Calculated change in volume per atom, maximum gap near the Fermi level and distance to the site's neighbours across point defects in crystals that contain nitrogen

Here we have 9 point defects in crystals that contain nitrogen. Their change in volume per atom, maximum gap near the Fermi level and distance to the site's neighbours were computed with PBEsol, using VASP 6.6.1.

```
crystal    crystal structure                                                                 defect  change in volume (%)  max. gap near the Fermi level (eV)  mean distance to neighbours (Å)
Li4NCl                  C2/m  Pb-doped, −1.5% biaxial strain in the (10-10) plane, cell of 24 atoms                 31.61                                0.28                           2.7057
Al2InN3                 P3m1                                                               6.25% Pb                  2.64                                0.38                           2.1967
AlGaIn2N4                I-4                                             As-doped, cell of 32 atoms                  0.06                                0.53                           2.1428
YSc2In2N5                R3m                                                               16.7% Zr                  0.28                                0.55                           2.2471
YSc3Al2N6               Pmm2                                                                16.7% O                 −0.64                                0.58                           2.2363
SrSi6N8                 Imm2                                             Ge-doped, cell of 30 atoms                  6.04                                1.29                           2.3032
YAlGaN3                   Cc                                                               16.7% Sn                  1.58                                2.18                           2.0517
AlGa2N3               Cmc2_1                                                                5.56% O                  1.18                                2.33                           1.9928
Si3N4                 P6_3/m                                                               8.33% In                  4.79                                3.95                           2.0196
```

The largest maximum gap near the Fermi level in the table belongs to Si3N4 with 8.33% In (3.95 eV), the smallest to Pb-doped Li4NCl (0.28 eV). On the whole, a crystal with a larger distance to the site's neighbours usually has a smaller maximum gap near the Fermi level.

Look at Ge-doped SrSi6N8 and Al2InN3 with 6.25% Pb to see that the rule is not strict: Ge-doped SrSi6N8 has a larger distance to the site's neighbours (2.3032 Å against 2.1967 Å), but a larger maximum gap near the Fermi level (1.29 eV against 0.38 eV). Taking the 3 crystals that contain indium on their own gives a mean maximum gap near the Fermi level of 0.49 eV, against 1.77 eV for the others.